Listed here are 13 point defects in crystals that contain molybdenum with their change in volume per atom and distance to the site's neighbours. The values were calculated with PBE, using CP2K.

| crystal | crystal structure | defect | change in volume (%) | mean distance to neighbours (Å) |
|---|---|---|---|---|
| TlMo3Te3 | P6_3/m | 16.7% Se | -1.593 | 2.700 |
| HfMoCO | P3m1 | 11.1% Nb | -0.455 | 2.315 |
| MoSi4C5 | R3m | 6.67% N | -0.138 | 2.031 |
| Al10WMo | P312 | 3.33% Zn | -0.023 | 2.794 |
| MoN | P6_3mc | 12.5% W | 0.002 | 2.162 |
| ReMoTe2S2 | Imm2 | 25% P | 0.021 | 2.376 |
| ScTaMo4 | F-43m | Zr-doped, cell of 24 atoms | 0.196 | 3.151 |
| Re2MoO9 | Cmmm | 11.1% F | 1.127 | 1.922 |
| WMo7N8 | P-6m2 | 12.5% B | 1.437 | 2.229 |
| PtMo | Pmma | 25% Au | 1.590 | 2.821 |
| WMoN | I4_1md | 25% B | 1.642 | 2.143 |
| VMoC | Cm | 25% Nb, +1% biaxial strain in the (11-20) plane | 1.688 | 2.133 |
| TaMoN2 | P3m1 | 25% C | 1.789 | 2.226 |

Sorting the crystals by change in volume per atom leaves the distance to the site's neighbours without any clear pattern. Among the entries, 4 crystals contain nitrogen. Their mean change in volume per atom is 1.218 %, while that of the others is 0.268 %. Of the crystals listed, TaMoN2 with 25% C has the largest change in volume per atom, at 1.789 %, and TlMo3Te3 with 16.7% Se the smallest, at -1.593 %.